Below you will find 10 crystals that contain lanthanum with their elastic constant C33, minimum optical phonon frequency, volume per atom and elastic constant C13, all of them computed with MACE-MPA-0 in MACE 0.3.16.

```
crystal     structure  C33 (GPa)  min. optical phonon at Γ (cm⁻¹)  volume per atom (Å³)  C13 (GPa)
LaNO4        I4_1/amd        318                            105.7                 12.69       75.5
La2AlFeO6         R-3        294                             33.4                 11.85       93.7
LaTi2AuO6      P4/mmm        287                             29.0                 12.04      152.3
LaAl2BO6          R32        265                             52.9                 10.32       36.1
LaHf2TaO8         I-4        222                             52.3                 12.57       95.4
La2YGaO6          R-3        202                             89.2                 13.91       63.7
LaIrPb2O6         R-3        141                             47.9                 15.51       58.8
La4Y2O9            R3        134                             78.7                 15.70       77.4
LaCuPS         P4/nmm        134                             66.0                 19.46       79.8
Cs2LaTa2O8     P4/mmm         70                             21.9                 17.99       29.0
```

LaNO4 has the highest elastic constant C33 in the table, 318 GPa, and Cs2LaTa2O8 the lowest, 70 GPa. There is a general tendency for the volume per atom to fall as the elastic constant C33 rises, though not in every case. Compare LaNO4 and LaAl2BO6: the elastic constant C33 is higher for LaNO4 (318 GPa, against 265 GPa), but the volume per atom is larger (12.69 Å³, against 10.32 Å³).